### Single layers, mean nearest-neighbour distance, minimum direct gap, ionisation energy and electron affinity from calculation

For 13 single layers, the mean nearest-neighbour distance, minimum direct gap, ionisation energy and electron affinity given below were calculated with PW91 using GPAW 26.7.0.

```
crystal   mean nearest-neighbour distance (Å)  minimum direct gap (eV)  ionisation energy (eV)  electron affinity (eV)
AlN                                      1.81                      3.6                   5.369                     2.5
MgBr2                                    2.70                      4.8                   7.470                     2.7
CaI2                                     3.16                      4.4                   6.794                     2.9
AlP                                      2.27                      2.6                   5.384                     3.1
YCl3                                     2.65                      5.1                   8.440                     3.3
Mg2PbBr6                                 2.74                      3.7                   6.925                     3.5
ZnCdCl4                                  2.52                      4.0                   7.926                     3.9
SnBr2                                    3.02                      2.7                   6.559                     4.4
InCl3                                    2.56                      3.8                   8.255                     4.5
BiCl3                                    2.75                      3.3                   7.840                     4.5
BiSBr                                    2.85                      1.9                   6.820                     5.1
W3MoO8                                   2.04                      1.8                   6.488                     5.3
PbO2                                     2.23                      1.7                   8.172                     6.8
```

- Of the crystals listed, PbO2 has the largest electron affinity (6.8 eV) and AlN the smallest electron affinity (2.5 eV).
- In most cases the minimum direct gap is smaller where the electron affinity is larger.
- InCl3 departs from this: its electron affinity is larger than that of AlP (4.5 eV against 3.1 eV), yet its minimum direct gap is larger (3.8 eV against 2.6 eV).
- The comparison of YCl3 with AlN also runs counter to the tendency. The electron affinity of YCl3 is larger (3.3 eV against 2.5 eV), while its minimum direct gap (5.1 eV) is larger than that of AlN (3.6 eV).